Substitution energy, change in volume per atom and distance to the site's neighbours of sulfur-doped crystals that contain germanium

We calculated the substitution energy, change in volume per atom and distance to the site's neighbours of 10 sulfur-doped crystals that contain germanium at the PET-OMat-S level with UPET. The values are listed in the table below.

```
crystal    crystal structure                     defect  substitution energy (eV)  change in volume (%)  mean distance to neighbours (Å)
Si2GeSn                 P3m1  S-doped, cell of 36 atoms                     0.120                 -1.38                            2.632
GeSb2Te4                 R3m  S-doped, cell of 28 atoms                     0.014                 -0.81                            2.696
CdGeAsP                  R3m  S-doped, cell of 28 atoms                    -1.244                 -0.59                            2.523
Be2SiGeP4                I-4  S-doped, cell of 32 atoms                     0.078                 -0.02                            2.295
SiGe                     R3m  S-doped, cell of 30 atoms                     1.299                  0.00                            2.475
CdGeP2                 I-42d  S-doped, cell of 32 atoms                    -0.146                  0.52                            2.580
Si6GeC5                   Cm  S-doped, cell of 36 atoms                     1.255                  3.48                            2.165
Si2GeN4               P2_1/m  S-doped, cell of 28 atoms                     3.565                  3.60                            2.143
GeSn2N4                   Pm  S-doped, cell of 28 atoms                     0.667                  4.10                            2.452
Hf3Ge3N8                  R3  S-doped, cell of 28 atoms                    -0.356                  4.25                            2.405
```

Across the table, the distance to the site's neighbours is largest for S-doped GeSb2Te4 (2.696 Å) and smallest for S-doped Si2GeN4 (2.143 Å). As a rule, though not in every case, the change in volume per atom is smaller for crystals whose distance to the site's neighbours is larger. S-doped CdGeP2 and S-doped Be2SiGeP4 depart from this trend: S-doped CdGeP2 has the larger distance to the site's neighbours (2.580 Å against 2.295 Å), yet its change in volume per atom is larger (0.52 % against -0.02 %). Of the crystals listed, 5 contain silicon. Their distance to the site's neighbours averages 2.342 Å, whereas the remaining crystals average 2.531 Å. In all cases the defects carry no charge, and the energies assume that atoms are exchanged with the pure elements.